Using AM05 in SIESTA, we calculated the density and mean nearest-neighbour distance of 11 crystals that contain tantalum, and the results are listed below. For mean atomic mass, the formula is all that is needed, so this column is not a calculated property.

| crystal | density (g/cm³) | mean nearest-neighbour distance (Å) | mean atomic mass (u) |
|---|---|---|---|
| TaW5Mo2 (I4/mmm) | 17.0 | 2.7389 | 161.51 |
| TaNb2W5 (I4/mmm) | 16.4 | 2.7661 | 160.75 |
| TaGe2Pb (Pmm2) | 8.7 | 2.6553 | 133.35 |
| Ta2ZnSi (Pmmm) | 12.4 | 2.7621 | 113.84 |
| TaAlNiRu (P4mm) | 11.1 | 2.5757 | 91.92 |
| TaVSe5 (P2/m) | 5.5 | 2.4417 | 89.54 |
| TaNbC2 (P-6) | 10.4 | 2.1493 | 74.47 |
| BaTaO3 (cubic perovskite) | 9.0 | 2.2079 | 73.26 |
| Ta2Mo2Si7Ge (Imm2) | 8.1 | 2.6382 | 68.59 |
| Ba2TaFeO6 (Fm-3m) | 7.6 | 2.1752 | 60.74 |
| SrLi2Ta2O7 (I4/mmm) | 6.7 | 2.0347 | 47.95 |

The highest density in the table belongs to TaW5Mo2 (17.0 g/cm³). The lowest density belongs to TaVSe5 (5.5 g/cm³). There is a general tendency for the mean atomic mass to be higher in crystals whose density is higher. Exceptions exist. Take Ta2Mo2Si7Ge: its density, 8.1 g/cm³, is higher than that of TaVSe5, 5.5 g/cm³. Yet its mean atomic mass, 68.59 u, is lower than that of TaVSe5, 89.54 u. Comparing TaVSe5 and Ta2Mo2Si7Ge, TaVSe5 has heavier atoms but still ends up less dense. The roomier packing of TaVSe5 (27.27 Å³ per atom, versus 13.98 Å³) is what does it, since density is mean atomic mass divided by volume per atom. Of the crystals listed, 3 contain oxygen. Their mean density is 7.8 g/cm³, while the others have a mean of 11.2 g/cm³.